Listed here are 15 films that contain sulfur with their ionisation energy and electron affinity, each obtained from an r2SCAN calculation in VASP. As input, the calculations used structures previously relaxed with PBE.

```json
[
  {"crystal": "RuGeS(100)", "crystal structure": "Pmn2_1", "film": "5.9 Å", "ionisation energy (eV)": 4.7, "electron affinity (eV)": 4.46},
  {"crystal": "ZnS(11-20)", "crystal structure": "R3m", "film": "3.8 Å", "ionisation energy (eV)": 6.5, "electron affinity (eV)": 3.01},
  {"crystal": "Pb2TeS(11-20)", "crystal structure": "R-3m", "film": "8.9 Å", "ionisation energy (eV)": 5.0, "electron affinity (eV)": 3.46},
  {"crystal": "Ca2Zn2SeS3(11-20)", "crystal structure": "P3m1", "film": "8.3 Å", "ionisation energy (eV)": 5.4, "electron affinity (eV)": 2.55},
  {"crystal": "Pb2SeS(11-20)", "crystal structure": "R-3m", "film": "8.6 Å", "ionisation energy (eV)": 4.9, "electron affinity (eV)": 3.33},
  {"crystal": "Pb3TeSeS(11-20)", "crystal structure": "P3m1", "film": "6.6 Å", "ionisation energy (eV)": 4.8, "electron affinity (eV)": 3.92},
  {"crystal": "TiS2(001)", "crystal structure": "Fd-3m", "film": "12.0 Å", "ionisation energy (eV)": 6.0, "electron affinity (eV)": 5.94},
  {"crystal": "AuPS4(100)", "crystal structure": "I-4", "film": "16.4 Å", "ionisation energy (eV)": 5.9, "electron affinity (eV)": 5.57},
  {"crystal": "Pb3Se2S(11-20)", "crystal structure": "P-3m1", "film": "6.5 Å", "ionisation energy (eV)": 4.4, "electron affinity (eV)": 4.39},
  {"crystal": "SnS(010)", "crystal structure": "Pnma", "film": "6.0 Å", "ionisation energy (eV)": 5.3, "electron affinity (eV)": 4.34},
  {"crystal": "Al2CS(11-20)", "crystal structure": "R3m", "film": "3.5 Å", "ionisation energy (eV)": 5.0, "electron affinity (eV)": 2.80},
  {"crystal": "GeBi2Te2S2(10-11)", "crystal structure": "R-3m", "film": "10.6 Å", "ionisation energy (eV)": 4.7, "electron affinity (eV)": 4.64},
  {"crystal": "Ge3TeSeS(010)", "crystal structure": "Cm", "film": "8.0 Å", "ionisation energy (eV)": 5.1, "electron affinity (eV)": 4.23},
  {"crystal": "PdSbS(001)", "crystal structure": "P2_13", "film": "12.5 Å", "ionisation energy (eV)": 5.0, "electron affinity (eV)": 4.90},
  {"crystal": "KSbS2(001)", "crystal structure": "C2/c", "film": "14.8 Å", "ionisation energy (eV)": 4.9, "electron affinity (eV)": 3.29}
]
```

No clear connection between electron affinity and ionisation energy appears in these results.